For 7 point defects in crystals that contain molybdenum, I computed the change in volume per atom, distance to the site's neighbours and density of states near the Fermi level with the unnamed code at the HSE06 level, and the results are collected in the following table.

| crystal | crystal structure | defect | change in volume (%) | mean distance to neighbours (Å) | DOS within 0.4 eV of the Fermi level (states/eV per atom) |
|---|---|---|---|---|---|
| Mo2C | P-31m | Si-doped, cell of 27 atoms | 3.367 | 2.425 | 0.44 |
| MoP | WC type | Re-doped, cell of 36 atoms | −0.185 | 2.430 | 0.30 |
| MoN | WC type | B-doped, cell of 36 atoms | 0.446 | 2.186 | 0.42 |
| Mo | bcc | 6.25% Sr | 3.186 | 2.811 | 0.50 |
| MoP2 | Cmc2_1 | Sb-doped, cell of 36 atoms | 1.893 | 2.385 | 0.12 |
| MoSi2 | I4/mmm | Ge-doped, cell of 27 atoms | 0.665 | 2.632 | 0.06 |
| Mo3Ge | Pm-3n | W-doped, cell of 32 atoms | 0.113 | 2.855 | 0.40 |

In this table, the change in volume per atom and the distance to the site's neighbours show no clear relation to each other. Among these crystals, the distance to the site's neighbours reaches its maximum of 2.855 Å for W-doped Mo3Ge and its minimum of 2.186 Å for B-doped MoN.